# Crystals that contain scandium: calculated density of states near the Fermi level, degree of spin polarisation near the Fermi level and maximum atomic spin moment

Here you find 11 crystals that contain scandium with their density of states near the Fermi level, degree of spin polarisation near the Fermi level and maximum atomic spin moment, each calculated with PBE in VASP.

<table>
<tr><th>crystal</th><th>structure</th><th>DOS within 0.2 eV of the Fermi level (states/eV per atom)</th><th>degree of spin polarisation (%)</th><th>max. spin moment of an atom (μB)</th></tr>
<tr><td>Sc2AlFeO6</td><td>Fm-3m</td><td>0.355</td><td>97.07</td><td>0.950</td></tr>
<tr><td>RbScFeN2</td><td>P-4m2</td><td>0.421</td><td>49.46</td><td>2.153</td></tr>
<tr><td>ScMnAu4</td><td>C2/m</td><td>0.426</td><td>17.64</td><td>3.899</td></tr>
<tr><td>YScTi2O6</td><td>P-3m1</td><td>0.483</td><td>58.62</td><td>0.446</td></tr>
<tr><td>Sc3MnBC3</td><td>Cm</td><td>0.507</td><td>17.25</td><td>2.042</td></tr>
<tr><td>La2ScFeO6</td><td>R-3</td><td>0.559</td><td>100.00</td><td>3.983</td></tr>
<tr><td>ScTaCo2</td><td>P4/mmm</td><td>0.878</td><td>25.00</td><td>0.981</td></tr>
<tr><td>Sc2Fe3Ru3C2</td><td>P-4m2</td><td>0.927</td><td>48.55</td><td>0.984</td></tr>
<tr><td>Sc6Cr2CN</td><td>Fm-3m</td><td>1.132</td><td>14.99</td><td>3.666</td></tr>
<tr><td>ScFeTe3</td><td>cubic perovskite</td><td>1.549</td><td>51.80</td><td>2.170</td></tr>
<tr><td>ScTi4Ta</td><td>F-43m</td><td>1.653</td><td>0.60</td><td>0.835</td></tr>
</table>

If you sort by degree of spin polarisation near the Fermi level, the maximum atomic spin moments come out with no clear pattern. La2ScFeO6 has the largest maximum atomic spin moment in the table, 3.983 μB, and YScTi2O6 has the smallest, 0.446 μB.